**Density of states near the Fermi level, formation energy and net spin moment per atom for a set of crystals that contain nitrogen**

The density of states near the Fermi level, formation energy and net spin moment per atom given below were computed for 10 crystals that contain nitrogen at the PBE level, with VASP used for all runs.

| crystal | structure | DOS within 0.2 eV of the Fermi level (states/eV per atom) | formation energy (eV/atom) | net moment per atom (μB) |
|---|---|---|---|---|
| MnMo3N4 | P2/m | 0.569 | -0.345 | 0.2 |
| Mn6Hg2CN | P4/mmm | 0.658 | -0.004 | 1.9 |
| SrFeC2N | P4/mmm | 0.778 | 0.917 | 0.2 |
| Hf3VCN3 | Amm2 | 0.364 | -1.405 | 0.1 |
| ZrCr4N5 | R-3m | 0.583 | -0.615 | 1.0 |
| Sc2MnSiN4 | P-6m2 | 0.219 | -0.754 | 0.5 |
| TaCrN2 | P3m1 | 0.471 | -0.599 | 0.3 |
| ZrHfCr2N4 | P2/m | 0.231 | -1.100 | 0.5 |
| Nb3Cr2N5 | C2/m | 0.476 | -0.779 | 0.5 |
| CrInCN | P4/mmm | 0.507 | 0.788 | 0.6 |

Formation energy and density of states near the Fermi level follow each other loosely: the crystals with a higher formation energy are mostly those with a higher density of states near the Fermi level. A counterexample is given by Sc2MnSiN4 and Hf3VCN3. Although Sc2MnSiN4 has the higher formation energy (-0.754 eV/atom against -1.405 eV/atom), a lower density of states near the Fermi level is obtained for it (0.219 states/eV per atom against 0.364 states/eV per atom). A mean density of states near the Fermi level of 0.577 states/eV per atom is obtained for the 4 crystals that contain carbon, compared with 0.425 states/eV per atom for the others. Of all entries, SrFeC2N has the highest density of states near the Fermi level, at 0.778 states/eV per atom, while Sc2MnSiN4 has the lowest density of states near the Fermi level, at 0.219 states/eV per atom.